# Films that contain mercury: mean nearest-neighbour distance, band gap, surface energy and work function

The table lists the mean nearest-neighbour distance, band gap, surface energy and work function of 6 films that contain mercury. We calculate all values with PBEsol in the unnamed plane-wave code.

```json
[
  {"crystal": "ThHg2(11-20)", "crystal structure": "P6_3/mmc", "film": "4.8 Å", "mean nearest-neighbour distance (Å)": 3.17, "band gap (eV)": 0.000, "surface energy (J/m²)": 1.05, "work function (eV)": 4.1},
  {"crystal": "KHg2(100)", "crystal structure": "Imma", "film": "10.2 Å", "mean nearest-neighbour distance (Å)": 3.16, "band gap (eV)": 0.000, "surface energy (J/m²)": 0.32, "work function (eV)": 3.0},
  {"crystal": "Tl2HgSiTe4(001)", "crystal structure": "I-42m", "film": "17.5 Å", "mean nearest-neighbour distance (Å)": 2.80, "band gap (eV)": 0.000, "surface energy (J/m²)": 0.54, "work function (eV)": 5.1},
  {"crystal": "Li4MgHg2Ge(11-20)", "crystal structure": "R3m", "film": "4.6 Å", "mean nearest-neighbour distance (Å)": 2.71, "band gap (eV)": 0.000, "surface energy (J/m²)": 0.67, "work function (eV)": 3.5},
  {"crystal": "Cd5HgO6(010)", "crystal structure": "C2/m", "film": "10.0 Å", "mean nearest-neighbour distance (Å)": 2.27, "band gap (eV)": 0.000, "surface energy (J/m²)": 1.35, "work function (eV)": 4.9},
  {"crystal": "Ti4HgPbC2(11-20)", "crystal structure": "P-6m2", "film": "7.8 Å", "mean nearest-neighbour distance (Å)": 2.26, "band gap (eV)": 0.000, "surface energy (J/m²)": 2.13, "work function (eV)": 3.7}
]
```

The mean nearest-neighbour distance and the surface energy mostly move in opposite directions: a larger mean nearest-neighbour distance usually comes with a lower surface energy. Compared with Tl2HgSiTe4(001), ThHg2(11-20) goes against the trend. It has a larger mean nearest-neighbour distance, 3.17 Å instead of 2.80 Å, and still its surface energy of 1.05 J/m² is higher than the 0.54 J/m² of Tl2HgSiTe4(001). ThHg2(11-20) and KHg2(100) have nearly the same mean nearest-neighbour distance (3.17 Å and 3.16 Å), but their surface energies differ clearly (1.05 J/m² and 0.32 J/m²).